# Tin vacancies: defect formation energy and density of states near the Fermi level

For 14 tin vacancies I calculated the defect formation energy and density of states near the Fermi level with r2SCAN, using VASP, and collected the results below.

```
crystal      crystal structure                                                defect  defect formation energy (eV)  DOS within 0.4 eV of the Fermi level (states/eV per atom)
SiSn                      Ama2  Sn vacancy (next to 2 Si and 2 Sn), cell of 47 atoms                         0.389                                                        0.4
Ag2AuSn                 P4/mmm                          Sn vacancy, cell of 31 atoms                         0.576                                                        0.3
Au5Sn                      R32                          Sn vacancy, cell of 23 atoms                         0.671                                                        0.3
PtSn4                     Ccce                          Sn vacancy, cell of 29 atoms                         0.784                                                        0.4
SnTe2                    Fd-3m                          Sn vacancy, cell of 23 atoms                         1.558                                                        0.5
Mg3Sn                 P6_3/mmc                          Sn vacancy, cell of 23 atoms                         1.591                                                        0.4
ScAgSn                   P-62m  Sn vacancy (next to 6 Ag and 3 Sc), cell of 26 atoms                         1.624                                                        0.3
Si5Ge4Sn3C4               P3m1            Sn vacancy (next to 3 C), cell of 47 atoms                         1.756                                                        0.2
Si2Ge7Sn                   R3m                          Sn vacancy, cell of 39 atoms                         2.194                                                        0.2
YAuSn                   P6_3mc                          Sn vacancy, cell of 35 atoms                         2.765                                                        0.3
Pd9Sn2Bi                P4/mmm                          Sn vacancy, cell of 23 atoms                         3.053                                                        0.6
Si2Sn                     P3m1            Sn vacancy (site 1 of 4), cell of 35 atoms                         3.070                                                        0.2
Ge2Sn5C3                  P3m1            Sn vacancy (site 1 of 5), cell of 29 atoms                         3.840                                                        0.3
Zr6AlSn                   Pm-3                          Sn vacancy, cell of 31 atoms                         4.197                                                        1.2
```

The Sn vacancy in Zr6AlSn has the highest defect formation energy in the table at 4.197 eV, and the Sn vacancy in SiSn the lowest at 0.389 eV. Defect formation energy and density of states near the Fermi level don't follow each other in any obvious way here.